### Formation energy and volume per atom for crystals of space group Pm-3n

Here we look at 13 crystals of space group Pm-3n. For each one, the table gives the formation energy and volume per atom, calculated with SevenNet-l3i5 using SevenNet.

```
crystal  formation energy (eV/atom)  volume per atom (Å³)
MgO                         -2.5686                14.965
Ti3Sb                       -0.4613                17.769
Nb3Pt                       -0.3933                17.647
Nb3Sb                       -0.2703                18.739
GaMo3                       -0.2044                15.411
V3Sb                        -0.2017                15.019
V3Ga                        -0.1729                13.707
VSi3                        -0.1547                13.760
Cr3Ga                       -0.1142                12.136
Ta3Sb                       -0.1092                18.639
Ta3Sn                       -0.0386                18.890
GaW3                         0.0800                15.859
VGe3                         0.2067                16.502
```

Of all the crystals in the table, VGe3 has the highest formation energy, 0.2067 eV/atom, and MgO has the lowest, -2.5686 eV/atom. The formation energy does not follow the volume per atom in any clear way for these crystals.

MgO and V3Sb are close in volume per atom, 14.965 Å³ against 15.019 Å³, yet they differ clearly in formation energy, -2.5686 eV/atom against -0.2017 eV/atom. Look at the series V3Sb -0.2017 eV/atom, Nb3Sb -0.2703 eV/atom, Ta3Sb -0.1092 eV/atom. Only one element is swapped, each time for the next one down its group, yet the formation energy does not move in one direction throughout.